### Fermi velocity and minimum optical phonon frequency for a set of crystals that contain tin

We calculated Fermi velocity and minimum optical phonon frequency for 9 crystals that contain tin. The method was PBE, and the program was GPAW 26.7.0.

| crystal | mean Fermi velocity (×10⁵ m/s) | min. optical phonon at Γ (cm⁻¹) |
|---|---|---|
| ZnPtSn2 (P-3m1) | 8.719 | 74.0 |
| SnPb (NiAs type) | 9.600 | 49.0 |
| InAgSn (half-Heusler) | 9.308 | 62.8 |
| Li2MnSn (Heusler) | 5.114 | 112.9 |
| NaScSn (half-Heusler) | 4.138 | 103.8 |
| NiCuAgSn (F-43m) | 8.024 | 121.3 |
| Fe3Sn (Cu3Au type) | 3.029 | 127.3 |
| MgCuSn (half-Heusler) | 9.774 | 155.5 |
| FeSn2 (P4/mmm) | 2.898 | 69.5 |

For the Fermi velocity, FeSn2 marks the low end of the table and MgCuSn the high end. Between the Fermi velocity and the minimum optical phonon frequency, this table shows no clear connection.